# Surface energy and mean nearest-neighbour distance of films with (111) faces

We have now calculated the surface energy and mean nearest-neighbour distance for 10 films with (111) faces, using PET-OMat-S in UPET, and the results are collected in the table.

| crystal | crystal structure | film | surface energy (J/m²) | mean nearest-neighbour distance (Å) |
|---|---|---|---|---|
| AgSn2(111) | fluorite | 15.7 Å | 0.3 | 2.910 |
| Au(111) | fcc | 21.6 Å | 0.6 | 2.933 |
| La3Sn(111) | Cu3Au type | 11.7 Å | 0.7 | 3.444 |
| CeAl3(111) | Cu3Au type | 5.0 Å | 0.9 | 2.866 |
| AuPd3(111) | Cu3Au type | 4.5 Å | 1.2 | 2.793 |
| CoPd3(111) | Cu3Au type | 6.7 Å | 1.4 | 2.666 |
| Zr3Cd(111) | Cu3Au type | 7.6 Å | 1.4 | 3.084 |
| LaB6(111) | Pm-3m | 11.9 Å | 1.6 | 1.837 |
| Ni3Cu(111) | Cu3Au type | 8.1 Å | 1.9 | 2.466 |
| MnCo3(111) | Cu3Au type | 5.9 Å | 2.3 | 2.442 |

MnCo3(111) comes out on top for surface energy with 2.3 J/m², while AgSn2(111) sits at the bottom with 0.3 J/m². On the whole, the surface energy goes down as the mean nearest-neighbour distance goes up, although some crystals may not fit the trend.

The trend does not hold for Zr3Cd(111) compared with CeAl3(111). With 3.084 Å against 2.866 Å, Zr3Cd(111) has the larger mean nearest-neighbour distance, but its surface energy of 1.4 J/m² is higher than that of CeAl3(111), which is 0.9 J/m². The same happens with La3Sn(111) and AgSn2(111). At 3.444 Å, La3Sn(111) has the larger mean nearest-neighbour distance (2.910 Å for AgSn2(111)), and still its surface energy of 0.7 J/m² is higher than the 0.3 J/m² found for AgSn2(111).